### Maximum shift of a host atom and outward shift of the neighbours of point defects in crystals that contain silicon

Below are 6 point defects in crystals that contain silicon. For each, the maximum shift of a host atom and outward shift of the neighbours are given. The values come from PET-OMat-S calculations in UPET.

```
crystal,crystal structure,defect,max. shift of a host atom (Å),mean outward shift of neighbours (Å)
Si3Sn,P-6m2,"Sn vacancy, cell of 31 atoms",2.75,-0.803
SrTiSi2,Pmc2_1,"Si vacancy (4-fold site), cell of 31 atoms",0.11,-0.078
Si2GeN4,R3m,"Ge-on-Si antisite (6-fold site), cell of 28 atoms",0.07,0.062
Si2Ge3Sn,P3m1,"Sn-on-Ge antisite (site 1 of 6), cell of 48 atoms",0.16,0.115
Pd2Si,Pnma,"Pd-on-Si antisite, cell of 24 atoms",0.36,0.136
Al2SiO5,Cmcm,"Al vacancy, cell of 47 atoms",0.39,0.204
```

There is no clear link between the maximum shift of a host atom and the outward shift of the neighbours in these data. The maximum shift of a host atom ranges from 0.07 Å for the Ge-on-Si antisite in Si2GeN4 to 2.75 Å for the Sn vacancy in Si3Sn.